Substitution energy and density of states near the Fermi level of point defects in crystals that contain niobium from calculation

Covered here: 15 point defects in crystals that contain niobium, each with its substitution energy and density of states near the Fermi level as calculated by PBE in VASP.

| crystal | crystal structure | defect | substitution energy (eV) | DOS within 0.4 eV of the Fermi level (states/eV per atom) |
|---|---|---|---|---|
| NbMoN2 | P3m1 | Zr-doped, cell of 32 atoms | −0.6 | 0.32 |
| NbAl3Pt2 | Pmc2_1 | Ga-doped, cell of 24 atoms | 0.8 | 0.46 |
| Hf5NbCN5 | P3m1 | V-doped, cell of 36 atoms | 1.6 | 0.32 |
| SrNb2PbO6 | P4/mmm | Bi-doped, cell of 40 atoms | 2.0 | 0.40 |
| Nb4N3 | I4/mmm | O-doped, cell of 35 atoms | −1.1 | 0.40 |
| NbAl10Mo | R-3 | Ta-doped, cell of 48 atoms | 0.3 | 0.24 |
| Ta3NbC4 | Cmmm | Cl-doped, cell of 32 atoms | 3.1 | 0.36 |
| Ti3NbC4 | R-3m | Cl-doped, cell of 32 atoms | 0.9 | 0.31 |
| NbC | I4/mmm | Ti-doped, +0.75% biaxial strain in the (001) plane, cell of 32 atoms | −0.6 | 0.37 |
| Nb6AlSiC4 | P-6m2 | Zn-doped, cell of 48 atoms | 0.4 | 0.37 |
| Ti2NbCN2 | P3m1 | Se-doped, cell of 24 atoms | 2.9 | 0.44 |
| NbCrW2P2 | P4mm | Ti-doped, cell of 24 atoms | −0.4 | 0.53 |
| TiNbC | P3m1 | Zr-doped, cell of 27 atoms | 0.1 | 0.81 |
| ScNb3Re2 | Imm2 | Zr-doped, cell of 36 atoms | −0.2 | 0.58 |
| Nb | bcc | Ta-doped, cell of 32 atoms | 0.0 | 1.40 |

Between substitution energy and density of states near the Fermi level, the table shows no evident link. Among all entries, Cl-doped Ta3NbC4 shows the highest substitution energy (3.1 eV) and O-doped Nb4N3 the lowest (−1.1 eV).

All defects are neutral. Their energies refer to atoms exchanged with the pure elements.